# Calculated band gaps for crystals that contain oxygen

The table lists band gaps for 10 crystals that contain oxygen, calculated with HSE06@PBE in GPAW. The crystal structures had been relaxed with PBE before these calculations. Unlike the other columns, the mean atomic mass needs no calculation: the formula fixes it.

| crystal | mean atomic mass (u) | band gap (eV) |
|---|---|---|
| KLiO (P6_3/mmc) | 20.7 | 4.1 |
| LiNbO3 (C2/m) | 29.6 | 5.6 |
| HfSi2SnO8 (Imm2) | 40.1 | 4.5 |
| Na4TaSb3O12 (P-1) | 41.5 | 3.4 |
| KIO3 (R3m) | 42.8 | 3.5 |
| HfSiO4 (I4_1/a) | 45.1 | 6.9 |
| RbSrLaMoO6 (F-43m) | 50.4 | 3.6 |
| HfSn3O8 (Cmmm) | 55.2 | 3.3 |
| Ca2TaBiO6 (Pmm2) | 56.6 | 2.6 |
| WO3 (Pbca) | 58.0 | 3.0 |

The band gap is largest for HfSiO4 and smallest for Ca2TaBiO6, at 6.9 eV and 2.6 eV. Where the band gap is larger, the mean atomic mass is lower in most cases. HfSiO4 and KLiO run against this: HfSiO4 has the larger band gap (6.9 eV against 4.1 eV), yet its mean atomic mass is higher, 45.1 u against 20.7 u.